**Crystals of space group Pm-3m: calculated band gaps**

For 10 crystals of space group Pm-3m, the table gives the band gaps. These values come from calculations with G0W0@PBE, carried out in VASP. The crystal structures were relaxed beforehand with PBEsol. The column for mean atomic mass is determined by the formula alone, not by the calculations.

```
crystal   mean atomic mass (u)  band gap (eV)
Mg3NF3                   20.56          6.434
Li8TeS3                  23.28          3.941
Mg3PH3                   15.27          3.457
Ca3PCl3                  36.79          3.446
Sr3CaSe4                 77.35          3.443
Ca4Te3Se                 77.76          2.832
Mg3SbH3                  28.24          2.353
CaZn3O4                  37.53          1.648
K3AuO                    66.05          0.832
Pb4SeS3                 125.49          0.517
```

If we compare the mean atomic mass with the band gap, the one generally rises as the other falls, though not in every case. One exception is Sr3CaSe4 compared with Mg3SbH3. Although the mean atomic mass of Sr3CaSe4 is higher, at 77.35 u against 28.24 u, its band gap of 3.443 eV is larger than the 2.353 eV of Mg3SbH3. Another case runs against the tendency. Ca4Te3Se has a higher mean atomic mass than CaZn3O4, 77.76 u compared with 37.53 u, but its band gap of 2.832 eV is larger than the 1.648 eV found for CaZn3O4.